The table below lists band gap, effective hole mass and mean nearest-neighbour distance for 8 crystals that contain oxygen. All values were calculated with rev-vdW-DF2 in VASP.

```json
[
  {"crystal": "AsPO4", "structure": "Pnma", "band gap (eV)": 4.58, "hole mass (mₑ)": 4.143, "mean nearest-neighbour distance (Å)": 1.5954},
  {"crystal": "ZrHfMo4O16", "structure": "C2/m", "band gap (eV)": 2.98, "hole mass (mₑ)": 2.346, "mean nearest-neighbour distance (Å)": 1.7974},
  {"crystal": "Sb2O3", "structure": "Fd-3m", "band gap (eV)": 2.92, "hole mass (mₑ)": 2.237, "mean nearest-neighbour distance (Å)": 2.0159},
  {"crystal": "Bi2SeO5", "structure": "Aem2", "band gap (eV)": 2.78, "hole mass (mₑ)": 1.646, "mean nearest-neighbour distance (Å)": 1.9618},
  {"crystal": "NbInPb2O6", "structure": "Pmm2", "band gap (eV)": 2.34, "hole mass (mₑ)": 0.744, "mean nearest-neighbour distance (Å)": 2.0436},
  {"crystal": "GeO", "structure": "Cmce", "band gap (eV)": 1.81, "hole mass (mₑ)": 1.167, "mean nearest-neighbour distance (Å)": 1.9548},
  {"crystal": "SnPbO2", "structure": "Cmc2_1", "band gap (eV)": 1.46, "hole mass (mₑ)": 1.389, "mean nearest-neighbour distance (Å)": 2.1740},
  {"crystal": "Tl2O", "structure": "R-3m", "band gap (eV)": 0.49, "hole mass (mₑ)": 0.177, "mean nearest-neighbour distance (Å)": 2.5526}
]
```

Sorting by band gap roughly reverses the order by mean nearest-neighbour distance. A larger band gap mostly means a smaller mean nearest-neighbour distance. Sb2O3 and GeO do not fit. With 2.92 eV against 1.81 eV, Sb2O3 has the larger band gap. Its mean nearest-neighbour distance, 2.0159 Å, is nonetheless larger than that of GeO, 1.9548 Å. Tl2O has the largest mean nearest-neighbour distance in the table, at 2.5526 Å. AsPO4 has the smallest, at 1.5954 Å.